Comparing electron affinity, minimum direct gap and ionisation energy in films with (100) faces

Each row of the table is one of 10 films with (100) faces, and the columns give the electron affinity, minimum direct gap and ionisation energy. These numbers were not measured but calculated, with LDA in VASP. These calculations did not relax the structures themselves. The structures had already been relaxed with PBE.

| crystal | crystal structure | film | electron affinity (eV) | minimum direct gap (eV) | ionisation energy (eV) |
|---|---|---|---|---|---|
| AlGaO3(100) | C2/m | 17.9 Å | 4.43 | 3.06 | 7.4 |
| Al2SeS(100) | Pmn2_1 | 7.5 Å | 4.65 | 1.62 | 6.1 |
| AlGa4P5(100) | I-4m2 | 7.8 Å | 4.42 | 1.61 | 5.6 |
| CO2(100) | P4_12_12 | 8.2 Å | 4.72 | 5.02 | 9.7 |
| TiO2(100) | P4_2/mnm | 9.3 Å | 5.67 | 2.32 | 8.0 |
| AlIn2As3(100) | I-4m2 | 8.5 Å | 4.31 | 0.89 | 5.2 |
| NaAuO2(100) | C2/m | 11.9 Å | 5.10 | 1.20 | 5.9 |
| Na4MgTe2Cl2(100) | I4/mmm | 11.8 Å | 3.29 | 1.69 | 4.5 |
| AlB2N3(100) | Imm2 | 6.8 Å | 3.67 | 2.36 | 5.8 |
| LiGeBO4(100) | I-4 | 11.4 Å | 4.21 | 3.38 | 7.5 |

The crystal with the highest ionisation energy is CO2(100) (9.7 eV), and the one with the lowest ionisation energy is Na4MgTe2Cl2(100) (4.5 eV). As a rule, crystals with a higher ionisation energy also have a larger minimum direct gap, though the rule does not hold in every case.

We can see an exception when we compare NaAuO2(100) with Na4MgTe2Cl2(100). NaAuO2(100) has the higher ionisation energy (5.9 eV against 4.5 eV), and yet its minimum direct gap of 1.20 eV is smaller than the 1.69 eV of Na4MgTe2Cl2(100). The 5 crystals that contain oxygen have a mean ionisation energy of 7.7 eV, while the rest have a mean of 5.4 eV.